For 9 crystals of the CsCl type, the lattice parameter a, phonon-limited resistivity at 300 K and transverse speed of sound were calculated with r2SCAN in the unnamed plane-wave code, and the table gathers the results.

| crystal | a (Å) | resistivity from phonons at 300 K (μΩ cm) | transverse speed of sound (km/s) |
|---|---|---|---|
| LuAu | 3.50 | 18 | 1.73 |
| SrCd | 4.04 | 19 | 1.82 |
| LuAg | 3.54 | 14 | 1.85 |
| CaCd | 3.82 | 11 | 2.15 |
| YCu | 3.46 | 19 | 2.47 |
| YMg | 3.82 | 31 | 2.86 |
| GaRu | 3.00 | 11 | 3.15 |
| TiRu | 3.07 | 5 | 3.73 |
| LiMg | 3.43 | 6 | 3.76 |

As a rule, though not without exceptions, the transverse speed of sound is lower where the lattice parameter a is larger. One pair that goes against it is CaCd and LuAu. Although CaCd has the larger lattice parameter a, 3.82 Å compared with 3.50 Å, its transverse speed of sound of 2.15 km/s is higher than the 1.73 km/s of LuAu. LiMg and GaRu break the pattern as well. At 3.43 Å, LiMg has the larger lattice parameter a of the two, compared with 3.00 Å for GaRu, and its transverse speed of sound is nevertheless higher, at 3.76 km/s against 3.15 km/s. LuAu has the lowest transverse speed of sound in the set, 1.73 km/s, while that of LiMg is the highest, at 3.76 km/s.